# Formation energy and mean nearest-neighbour distance of crystals of space group Fm-3m: calculated values

Below are calculated values of formation energy and mean nearest-neighbour distance for 13 crystals of space group Fm-3m. All calculations used MACE-MPA-0 in MACE.

```
crystal    formation energy (eV/atom)  mean nearest-neighbour distance (Å)
K3PCl6                         -1.434                               2.7526
FePd3                          -0.015                               2.6922
NiW3                            0.263                               2.6818
FeCu7                           0.106                               2.5784
La2FeSnS6                      -0.949                               2.5324
ZrSn2PbO6                      -1.637                               2.2698
Ba2TaBiO6                      -2.680                               2.2567
YTaGe2O6                       -2.014                               2.1987
ScTaGe2O6                      -2.125                               2.1694
La2ScRuO6                      -2.841                               2.1692
Ba2NaIO6                       -1.973                               2.1688
BaGe2PbO6                      -1.827                               2.1381
Ca2TiSnO6                      -2.733                               2.1262
```

Of all entries, NiW3 has the highest formation energy (0.263 eV/atom). The lowest belongs to La2ScRuO6 (-2.841 eV/atom). The mean nearest-neighbour distance and the formation energy tend to rise together. Where the mean nearest-neighbour distance is larger, the formation energy is mostly higher. Compare Ba2TaBiO6 and BaGe2PbO6. The mean nearest-neighbour distance is 2.2567 Å for Ba2TaBiO6 and 2.1381 Å for BaGe2PbO6, and the formation energy is -2.680 eV/atom for Ba2TaBiO6 and -1.827 eV/atom for BaGe2PbO6. The crystal with the larger mean nearest-neighbour distance thus has the lower formation energy, against the tendency. Another deviation occurs between K3PCl6 and FeCu7. The mean nearest-neighbour distance is larger for K3PCl6 (2.7526 Å) than for FeCu7 (2.5784 Å), whereas the formation energy is lower for K3PCl6 (-1.434 eV/atom) than for FeCu7 (0.106 eV/atom). The 8 crystals that contain oxygen have a mean formation energy of -2.229 eV/atom. The others average -0.406 eV/atom.